### Formation energy, elastic constant C12 and elastic constant C33 of crystals that contain oxygen

Values for formation energy, elastic constant C12 and elastic constant C33 of 12 crystals that contain oxygen come from MACE-MPA-0 calculations run in MACE 0.3.16.

| crystal | structure | formation energy (eV/atom) | C12 (GPa) | C33 (GPa) |
|---|---|---|---|---|
| Ba2SrRu3O9 | P4/mmm | -1.871 | 133.1 | 227 |
| GeSnO4 | I-4m2 | -1.706 | 76.2 | 199 |
| Sc2CdPbO6 | P-6m2 | -2.096 | 189.2 | 111 |
| InCuO | P4_322 | -0.559 | 47.2 | 56 |
| ScTa2AlO8 | I-4 | -3.148 | 221.8 | 215 |
| AlCuO2 | R3m | -1.791 | 109.7 | 116 |
| Rb2KTa3O9 | P3m1 | -2.749 | 67.9 | 220 |
| Cd4SiSnO8 | I-4 | -1.639 | 66.2 | 92 |
| CaMgSO | R3m | -2.182 | 140.5 | 159 |
| Ba2SrTi3O9 | P-3m1 | -3.241 | 104.1 | 329 |
| Li6MgO4 | P6_3mc | -1.948 | 82.0 | 173 |
| HfNbGe2O8 | I-4m2 | -2.462 | 76.0 | 414 |

Crystals with a higher elastic constant C33 mostly have a lower formation energy. One exception is GeSnO4. Its elastic constant C33 is higher than that of Sc2CdPbO6 (199 GPa vs 111 GPa), but its formation energy is higher (-1.706 eV/atom vs -2.096 eV/atom). CaMgSO and Ba2SrRu3O9 go against the trend too. The elastic constant C33 is higher for Ba2SrRu3O9 (227 GPa against 159 GPa), but the formation energy of Ba2SrRu3O9 is higher (-1.871 eV/atom against -2.182 eV/atom). Keep in mind that this type of calculation doesn't establish that every crystal listed can be made. Some are hypothetical.